Calculated distance to the site's neighbours, change in volume per atom and substitution energy of point defects in crystals that contain titanium

We begin with a table of 8 point defects in crystals that contain titanium and their distance to the site's neighbours, change in volume per atom and substitution energy. The values come from calculations with PET-OMat-S, carried out in UPET 0.3.1.

```json
[
  {"crystal": "Ti3Se4", "crystal structure": "P6_3/m", "defect": "S-doped, cell of 28 atoms", "mean distance to neighbours (Å)": 2.4737, "change in volume (%)": -0.7, "substitution energy (eV)": -0.353},
  {"crystal": "TiSiC2", "crystal structure": "P3m1", "defect": "Fe-doped, cell of 48 atoms", "mean distance to neighbours (Å)": 1.9058, "change in volume (%)": -0.1, "substitution energy (eV)": 2.289},
  {"crystal": "Ti2ZnCdO6", "crystal structure": "R3", "defect": "Cu-doped, cell of 40 atoms", "mean distance to neighbours (Å)": 2.2095, "change in volume (%)": 0.1, "substitution energy (eV)": 2.240},
  {"crystal": "HfTiS4", "crystal structure": "Cmmm", "defect": "Zr-doped, cell of 24 atoms", "mean distance to neighbours (Å)": 2.5493, "change in volume (%)": 0.4, "substitution energy (eV)": 0.067},
  {"crystal": "Hf3TiN4", "crystal structure": "Pm-3m", "defect": "Nb-doped, cell of 32 atoms", "mean distance to neighbours (Å)": 2.3189, "change in volume (%)": 0.5, "substitution energy (eV)": 1.377},
  {"crystal": "TiTaSi4", "crystal structure": "F222", "defect": "Zr-doped, cell of 36 atoms", "mean distance to neighbours (Å)": 2.9000, "change in volume (%)": 1.3, "substitution energy (eV)": 0.235},
  {"crystal": "ZrHfTi2S8", "crystal structure": "Pm", "defect": "Cu-doped, cell of 24 atoms", "mean distance to neighbours (Å)": 2.6968, "change in volume (%)": 1.5, "substitution energy (eV)": 4.758},
  {"crystal": "TiSi", "crystal structure": "Pnma", "defect": "Cd-doped, cell of 32 atoms", "mean distance to neighbours (Å)": 2.7098, "change in volume (%)": 2.2, "substitution energy (eV)": 2.550}
]
```

- The change in volume per atom ranges from −0.7 % for S-doped Ti3Se4 to 2.2 % for Cd-doped TiSi.
- Crystals with a larger distance to the site's neighbours tend to have a larger change in volume per atom as well.
- S-doped Ti3Se4 and Cu-doped Ti2ZnCdO6 are one example that goes against this tendency. S-doped Ti3Se4 has the larger distance to the site's neighbours (2.4737 Å against 2.2095 Å), but its change in volume per atom is smaller: −0.7 % against 0.1 %.

Here we consider neutral defects only, and the energies assume that atoms are exchanged with the pure elements.